Listed below are minimum direct gap, longitudinal speed of sound and volume per atom of 12 crystals of three elements. Every value was calculated with LDA using CP2K.

| crystal | minimum direct gap (eV) | longitudinal speed of sound (km/s) | volume per atom (Å³) |
|---|---|---|---|
| BPO4 (I-4) | 8.047 | 7.1 | 10.140 |
| Sc2InN3 (P-3m1) | 2.044 | 8.1 | 11.381 |
| Na3SbS4 (I-43m) | 1.659 | 3.8 | 21.391 |
| Al3AsP2 (Imm2) | 1.509 | 7.1 | 20.743 |
| ZnAl2Te4 (P-42m) | 1.425 | 3.8 | 29.137 |
| InBN2 (P-4m2) | 0.933 | 7.7 | 9.774 |
| Al3SbAs2 (P3m1) | 0.847 | 5.4 | 24.273 |
| GaB2P3 (Imm2) | 0.648 | 8.7 | 13.722 |
| Ge2SnTe3 (P3m1) | 0.499 | 3.6 | 27.663 |
| ZnCd2Se3 (P3m1) | 0.460 | 3.9 | 25.554 |
| Cd2TeSe (Pmn2_1) | 0.306 | 3.5 | 30.396 |
| TiSn3S8 (R-3m) | 0.269 | 4.5 | 21.393 |

On the whole, the crystals with a higher longitudinal speed of sound are those with a smaller volume per atom, with some exceptions. Against the trend, the volume per atom of Al3SbAs2 (24.273 Å³) is larger than that of Na3SbS4 (21.391 Å³), even though the longitudinal speed of sound of Al3SbAs2 is higher, 5.4 km/s against 3.8 km/s.

Taking the 3 crystals that contain boron as one group, their mean longitudinal speed of sound is 7.8 km/s, against 4.9 km/s for the rest. Of the crystals in the table, GaB2P3 has the highest longitudinal speed of sound, 8.7 km/s, and Cd2TeSe the lowest longitudinal speed of sound, 3.5 km/s.

Usually the volumes from LDA are a little smaller than measured ones, and the densities a little higher.